Calculated band gaps of crystals of space group C2/m that contain nitrogen

r2SCAN calculations in VASP 6.6.1 give the band gaps shown below for 6 crystals of space group C2/m that contain nitrogen. The geometries come from an earlier rev-vdW-DF2 relaxation. Unlike the other columns, the mean atomic mass follows from the formula alone.

| crystal | band gap (eV) | mean atomic mass (u) |
|---|---|---|
| AlB2N3 | 3.4 | 15 |
| AlBN2 | 3.1 | 16 |
| B2PN | 0.7 | 17 |
| AlP2N3 | 0.0 | 22 |
| B2AsN | 0.0 | 28 |
| B2SbN | 0.0 | 39 |

A higher mean atomic mass mostly goes with a smaller band gap.